The Poisson's ratio, Debye temperature, minimum optical phonon frequency and longitudinal speed of sound below were calculated for 11 crystals of space group Pm that contain germanium with PET-OMat-S, using UPET.

| crystal | Poisson's ratio | elastic Debye temperature (K) | min. optical phonon at Γ (cm⁻¹) | longitudinal speed of sound (km/s) |
|---|---|---|---|---|
| Si4GeSn2C5 | 0.210 | 626.0 | 100.8 | 7.535 |
| Co4Si3Ge | 0.292 | 513.3 | 146.4 | 6.545 |
| Co3NiSi3Ge | 0.301 | 496.7 | 142.0 | 6.447 |
| Co3PtSi2Ge2 | 0.309 | 402.2 | 91.6 | 5.459 |
| CoNi2PtSi2Ge2 | 0.319 | 378.6 | 104.6 | 5.260 |
| Ni3PdSiGe3 | 0.334 | 351.6 | 98.3 | 5.087 |
| Co2Pd2SiGe | 0.359 | 336.1 | 88.3 | 5.050 |
| Pt2Ir2Si3Ge | 0.317 | 327.9 | 54.8 | 4.718 |
| Ni2PdRuGe4 | 0.350 | 312.6 | 84.3 | 4.775 |
| PdPt3Si3Ge | 0.338 | 300.1 | 30.5 | 4.538 |
| ZrPt7Si5Ge3 | 0.371 | 246.7 | 30.3 | 4.131 |

By and large, the crystals with the higher longitudinal speed of sound are also those with the higher minimum optical phonon frequency. Against this tendency, the longitudinal speed of sound of Si4GeSn2C5 exceeds that of Co3NiSi3Ge (7.535 km/s against 6.447 km/s), while its minimum optical phonon frequency is lower: 100.8 cm⁻¹ against 142.0 cm⁻¹. The minimum optical phonon frequency is highest for Co4Si3Ge, at 146.4 cm⁻¹, and lowest for ZrPt7Si5Ge3, at 30.3 cm⁻¹.